### Distance to the site's neighbours and change in volume per atom of point defects in crystals that contain aluminium

This table contains 9 point defects in crystals that contain aluminium with their distance to the site's neighbours and change in volume per atom, calculated with PBE in GPAW.

| crystal | crystal structure | defect | mean distance to neighbours (Å) | change in volume (%) |
|---|---|---|---|---|
| GaAlP2 | P-4m2 | Hg-doped, cell of 32 atoms | 2.5398 | 1.2 |
| MgAl2Ir | Heusler | Ag-doped, cell of 32 atoms | 2.6625 | 0.1 |
| AlInP2 | P-4m2 | 12.5% Ge | 2.5464 | 1.9 |
| Al4Ni3Pt | R3 | 25% Ga | 2.7221 | 0.6 |
| Al7Cd | P2/m | 3.57% Zn | 2.8777 | -0.2 |
| AlGa5As6 | P3m1 | Ti-doped, cell of 36 atoms | 2.5089 | 0.9 |
| AlGaS3 | C2/m | 16.7% Ge | 2.3945 | 0.8 |
| Al4Ga2As5P | P3m1 | 25% Be | 2.3283 | -4.6 |
| Al4CuPt | I422 | 6.25% In | 3.0731 | 1.8 |

In this table, change in volume per atom does not follow distance to the site's neighbours in any clear way.